**Elastic constant C12, elastic constant C11 and density: values for crystals of four elements**

This table collects calculated elastic constant C12, elastic constant C11 and density for 10 crystals of four elements. All values come from PET-OMat-S calculations carried out in UPET.

```
crystal,C12 (GPa),C11 (GPa),density (g/cm³)
NaLaSbI (P4/mmm),38,65,4.84
CuAg2AuSn2 (P-3m1),88,81,10.08
K2NaWF6 (Fm-3m),17,82,3.98
Y2MgTiS6 (P-6m2),64,99,3.12
FeNiTeSe (P-6m2),64,103,7.59
ZnFe2HgSb4 (P-3m1),54,124,8.62
CaZrPd6B (P4mm),99,191,8.93
ZrTaCoSi2 (I-4m2),145,221,8.14
Ba2TiNbO6 (P4/mmm),97,293,6.17
ScAl2RuO6 (R3),176,335,4.90
```

As a rule, though not without exceptions, the crystals whose elastic constant C12 is higher also have the higher elastic constant C11. One exception is CuAg2AuSn2: its elastic constant C12 of 88 GPa is higher than the 54 GPa of ZnFe2HgSb4, but its elastic constant C11, 81 GPa, is lower than that of ZnFe2HgSb4, 124 GPa.